Minimum direct gap, electron affinity and ionisation energy across films that contain tellurium

Here we have 16 films that contain tellurium, and for each one the table lists the minimum direct gap, electron affinity and ionisation energy, all calculated with WC in GPAW 26.7.0. For the structures, we used ones already relaxed with PBEsol, a separate method from the one used here.

\begin{tabular}{lrrrrr}
\hline
crystal & crystal structure & film & minimum direct gap (eV) & electron affinity (eV) & ionisation energy (eV) \\
\hline
InTe(110) & C2/m & 8.3 Å & 0.83 & 4.61 & 5.01 \\
Ga10Hg5Te4Se6(010) & – & 9 Å, Te at the surface & 0.51 & 4.21 & 4.72 \\
Ge3TeSeS(11-20) & P3m1 & 7.9 Å & 0.89 & 3.96 & 4.72 \\
HgCdTe2(11-20) & R3m & 6.9 Å & 1.11 & 3.91 & 5.02 \\
Mg2ZnHg2Te5(010) & Cm & 9.0 Å & 1.46 & 3.88 & 5.33 \\
CdTe(10-10) & wurtzite & 7.9 Å & 1.46 & 3.86 & 5.32 \\
Mg3HgTe2S2(11-20) & P3m1 & 10.8 Å & 1.52 & 3.76 & 5.27 \\
Sb4Te5Se(010) & C2/m & 4.2 Å & 1.14 & 3.70 & 4.84 \\
Zn2Cd2TeS3(11-20) & – & 8 Å, Te at the surface & 2.15 & 3.68 & 5.83 \\
Sn2Pb3Te3Se2(010) & Imm2 & 12.5 Å & 0.54 & 3.66 & 4.19 \\
SnPbTe2(11-20) & R-3m & 4.5 Å & 1.00 & 3.54 & 4.46 \\
Sb4Te3Se3(010) & C2/m & 4.2 Å & 1.38 & 3.54 & 4.86 \\
Mg3Te2S(11-20) & P-3m1 & 4.0 Å & 1.68 & 3.53 & 5.21 \\
TeO2(101) & P4\_12\_12 & 8.1 Å & 2.16 & 3.50 & 5.66 \\
MgZnTe2(11-20) & P3m1 & 8.8 Å & 2.28 & 3.36 & 5.64 \\
Zn2TeS(11-20) & R3m & 4.0 Å & 2.89 & 2.83 & 5.72 \\
\hline
\end{tabular}

On the whole, minimum direct gap and ionisation energy go up together, in the sense that crystals whose minimum direct gap is larger mostly have a higher ionisation energy. Not every pair fits. With 1.68 eV, Mg3Te2S(11-20) has a larger minimum direct gap than Mg2ZnHg2Te5(010) (1.46 eV), and still its ionisation energy of 5.21 eV is lower than that of Mg2ZnHg2Te5(010), 5.33 eV. If you put Sb4Te5Se(010) next to InTe(110), you see the tendency fail again. The minimum direct gap of Sb4Te5Se(010) is larger (1.14 eV against 0.83 eV), but its ionisation energy (4.84 eV) is lower than that of InTe(110) (5.01 eV). The 4 crystals that contain zinc have a mean minimum direct gap of 2.19 eV, and the rest a mean of 1.19 eV. Of all the crystals here, Zn2TeS(11-20) gives the largest minimum direct gap, 2.89 eV, and Ga10Hg5Te4Se6(010) the smallest minimum direct gap, 0.51 eV.